# Density of states at the Fermi level and density of states near the Fermi level of crystals with the rock-salt structure

Below you'll find density of states at the Fermi level and density of states near the Fermi level for 8 crystals with the rock-salt structure. These are calculated values. I used the unnamed code with r2SCAN.

\begin{tabular}{lrr}
\hline
crystal & DOS at the Fermi level (states/eV per atom) & DOS within 0.2 eV of the Fermi level (states/eV per atom) \\
\hline
ScP & 0.10 & 0.104 \\
TiN & 0.41 & 0.406 \\
AlP & 0.30 & 0.286 \\
SiSn & 0.51 & 0.511 \\
NiSi & 0.59 & 0.558 \\
SiC & 0.11 & 0.098 \\
YSe & 0.50 & 0.495 \\
TiSi & 0.22 & 0.242 \\
\hline
\end{tabular}

The highest density of states near the Fermi level in the table belongs to NiSi (0.558 states/eV per atom). The lowest belongs to SiC (0.098 states/eV per atom). Crystals with a higher density of states at the Fermi level mostly have a higher density of states near the Fermi level as well. It's a tendency, not a rule. Compare SiC with ScP. SiC has a higher density of states at the Fermi level (0.11 states/eV per atom against 0.10 states/eV per atom). Its density of states near the Fermi level, though, is lower: 0.098 states/eV per atom against 0.104 states/eV per atom.